For 10 films with (010) faces that contain silver, density of states near the Fermi level and surface energy were calculated with PBE, using Quantum ESPRESSO. The table gives the results.

| crystal | crystal structure | film | DOS within 0.2 eV of the Fermi level (states/eV per atom) | surface energy (J/m²) |
|---|---|---|---|---|
| CuAg2Sn(010) | P2_1/m | 7.0 Å | 0.37 | 0.67 |
| AgMo4(010) | Fmmm | 4.4 Å | 0.78 | 1.99 |
| CuAgS2(010) | P2_1/c | 7.2 Å | 0.57 | 0.50 |
| AgW4(010) | Fmmm | 4.5 Å | 0.77 | 2.32 |
| Al3Ag(010) | C2/m | 7.4 Å | 0.42 | 0.82 |
| Ag3O4(010) | P2_1/c | 13.9 Å | 0.62 | 0.90 |
| Al3Co2Ag2(010) | Cm | 4.3 Å | 1.55 | 1.60 |
| CoAgSi2(010) | Pmn2_1 | 6.5 Å | 0.67 | 0.97 |
| Ca2AgSi(010) | Amm2 | 3.9 Å | 0.71 | 0.65 |
| AgW2(010) | Fmmm | 11.1 Å | 0.74 | 2.02 |

Al3Co2Ag2(010) has the highest density of states near the Fermi level in the table, 1.55 states/eV per atom. CuAg2Sn(010) has the lowest, 0.37 states/eV per atom. The table shows a tendency: a higher surface energy goes mostly with a higher density of states near the Fermi level. CuAg2Sn(010) and CuAgS2(010) go against this. CuAg2Sn(010) has the higher surface energy (0.67 J/m² against 0.50 J/m²), yet its density of states near the Fermi level is lower: 0.37 states/eV per atom against 0.57 states/eV per atom.